Survey of point defects in crystals that contain phosphorus with respect to change in volume per atom and distance to the site's neighbours

For 19 point defects in crystals that contain phosphorus, the change in volume per atom and distance to the site's neighbours were calculated with LDA using CP2K 2026.2. The results are collected in the following table.

| crystal | crystal structure | defect | change in volume (%) | mean distance to neighbours (Å) |
|---|---|---|---|---|
| Ga3P2N | P3m1 | As-doped, cell of 24 atoms | 4.941 | 2.4205 |
| TiCrP | P-62m | 16.7% As | 1.927 | 2.3353 |
| In5AsP2N2 | I-4m2 | 20% Sn | 1.420 | 2.4914 |
| In4As3P | Amm2 | 8.33% Sn | 1.268 | 2.7137 |
| GaAlP2 | P-4m2 | Hg-doped, cell of 32 atoms | 1.105 | 2.4794 |
| AlGaPN | P3m1 | Sn-doped, +2% biaxial strain in the (0001) plane, cell of 36 atoms | 1.054 | 2.0990 |
| Ga2SbP | R3m | 7.14% Cd | 0.849 | 2.6140 |
| AlInP2 | P-4m2 | 6.25% Ge | 0.778 | 2.4828 |
| B6AsP5 | Cm | 10% Si | 0.611 | 1.9982 |
| Ga7As2P5 | R3m | Ge-doped, cell of 42 atoms | 0.499 | 2.3824 |
| Zn2Si2As3P | C2 | Ga-doped, cell of 48 atoms | 0.356 | 2.3877 |
| Ti2SbP | P6_3/mmc | 12.5% Cd | -0.005 | 2.8564 |
| B5As2P3 | Imm2 | 6.67% S | -0.100 | 1.9810 |
| AlIn2SbP2 | Imm2 | Sn-doped, cell of 30 atoms | -0.147 | 2.6454 |
| Al2InPN2 | P3m1 | 12.5% C | -0.188 | 2.0501 |
| Ga2InBP4 | Pmm2 | 25% Zn | -1.041 | 2.2813 |
| ZrPCl | P3m1 | Se-doped, +0.8% biaxial strain in the (0001) plane, cell of 27 atoms | -1.087 | 2.6968 |
| GaIn2P3 | P3m1 | Ge-doped, cell of 24 atoms | -1.109 | 2.3667 |
| In3As2P | Imm2 | 16.7% Ge | -1.718 | 2.4523 |

No crystal in the table exceeds the change in volume per atom of As-doped Ga3P2N, which is 4.941 %, and none falls below that of In3As2P with 16.7% Ge, which is -1.718 %. For the crystals listed, the change in volume per atom gives no reliable indication of the distance to the site's neighbours.